The following table gives basal-plane product of resistivity and mean free path and Drude plasma energy for 8 crystals of space group P4/mmm. The values were obtained with WC, as implemented in FLEUR. The crystal structures were relaxed beforehand with PBE.

```
crystal  basal-plane product of resistivity and mean free path (×10⁻¹⁶ Ω m²)  Drude plasma energy (eV)
AuPd                                                                   8.668                     6.194
NiMo                                                                   4.923                     6.706
CoTc                                                                   4.428                     7.043
NiTc                                                                   4.554                     7.113
CuAu                                                                   8.452                     7.974
NbMo                                                                   6.290                     8.147
AgAu                                                                   8.983                     8.305
IrRu                                                                   3.926                     9.739
```

Among these crystals, the Drude plasma energy is highest for IrRu, at 9.739 eV, and lowest for AuPd, at 6.194 eV. For these crystals, the Drude plasma energy and the basal-plane product of resistivity and mean free path appear unrelated.